The table gives calculated lattice parameter b, minimum direct gap and lattice parameter c for 6 crystals of space group P1. The calculations were done in SIESTA 5.4.2 at the vdW-DF-cx level.

| crystal | b (Å) | minimum direct gap (eV) | c (Å) |
|---|---|---|---|
| AlInCu2SeS3 | 5.49 | 0.755 | 6.7332 |
| ZrZn4Si2GeN8 | 5.48 | 2.928 | 6.4653 |
| HfZn4Si2GeN8 | 5.47 | 2.939 | 6.4550 |
| Zn4Si2GeSnN8 | 5.45 | 1.944 | 6.4681 |
| H2SeO3 | 5.07 | 4.040 | 5.8512 |
| H2SO3 | 4.88 | 5.210 | 5.6567 |

The order of the crystals by minimum direct gap is exactly the reverse of their order by lattice parameter c.